### Calculated mean nearest-neighbour distance, elastic constant C12 and Young's modulus for crystals of space group P3m1

Below are the mean nearest-neighbour distance, elastic constant C12 and Young's modulus of 15 crystals of space group P3m1. The calculations used PET-OMat-S+D3(BJ) as implemented in UPET 0.3.1.

| crystal | mean nearest-neighbour distance (Å) | C12 (GPa) | Young's modulus (GPa) |
|---|---|---|---|
| Zn4Te3Se | 2.57 | 40.8 | 57.46 |
| Mg6Te2Se3S | 2.57 | 40.6 | 33.34 |
| Be2AsI | 2.25 | 48.0 | 49.04 |
| Cd2SeS | 2.58 | 46.5 | 40.04 |
| AlGaIn2Se3S | 2.53 | 27.9 | 44.85 |
| Si3PbC4 | 1.91 | 82.1 | 298.19 |
| ZrPI | 2.69 | 15.4 | 46.69 |
| Ga3InTe4 | 2.63 | 21.4 | 41.02 |
| Al2GaP2N | 2.15 | 58.3 | 131.30 |
| Zn3CdTe2Se2 | 2.55 | 39.0 | 47.78 |
| Al2Ga4As3P3 | 2.40 | 51.0 | 107.49 |
| Bi6TeSe5 | 2.96 | 20.9 | 45.03 |
| PtSn2SeS5 | 2.54 | 43.0 | 60.02 |
| Al2InP3 | 2.38 | 53.1 | 102.24 |
| Ga2InSb3 | 2.68 | 30.2 | 59.37 |

There is a tendency for the elastic constant C12 to be lower when the mean nearest-neighbour distance is larger. Cd2SeS and AlGaIn2Se3S run counter to this tendency. The mean nearest-neighbour distance of Cd2SeS (2.58 Å) exceeds that of AlGaIn2Se3S (2.53 Å), whereas the elastic constant C12 of Cd2SeS (46.5 GPa) is higher than that of AlGaIn2Se3S (27.9 GPa).